Calculations with the unnamed code at the r2SCAN level yielded the density of states near the Fermi level and work function reported below for 14 films that contain copper. Prior to these calculations, all structures were relaxed with PBEsol.

| crystal | crystal structure | film | DOS within 0.2 eV of the Fermi level (states/eV per atom) | work function (eV) |
|---|---|---|---|---|
| AlNiCu(11-20) | P3m1 | 5.3 Å | 0.52 | 4.3 |
| CoCuSi2(010) | Pmc2_1 | 5.6 Å | 0.60 | 4.1 |
| CoCu(11-20) | WC type | 7.4 Å | 0.51 | 4.5 |
| CoNi6Cu(111) | – | 8 Å, Co at the surface | 0.92 | 5.0 |
| Al3Cu4(11-20) | R-3m | 5.4 Å | 0.39 | 4.3 |
| CoCu2Au3Sn6(10-10) | P-3m1 | 7.2 Å | 0.54 | 4.3 |
| Cu3AuSn4(010) | C2/m | 10.5 Å | 0.32 | 4.4 |
| CuAuSb(010) | Pmm2 | 6.3 Å | 0.51 | 4.7 |
| CoCu2Ag(11-20) | P3m1 | 5.2 Å | 0.44 | 4.3 |
| ThCu2Ge2(100) | I4/mmm | 4.1 Å | 0.52 | 4.2 |
| CuAu2Sn3(10-10) | P-3m1 | 11.1 Å | 0.43 | 4.5 |
| CuAg2Sn(010) | Pm | 20.6 Å | 0.27 | 4.5 |
| Al6In4Co5Cu5(110) | – | 10 Å, In at the surface | 0.49 | 4.3 |
| CoCu2(100) | C2/m | 18.4 Å | 0.60 | 4.9 |

In this set of crystals, knowing the density of states near the Fermi level gives little indication of the work function. The density of states near the Fermi level ranges from 0.27 states/eV per atom for CuAg2Sn(010) to 0.92 states/eV per atom for CoNi6Cu(111).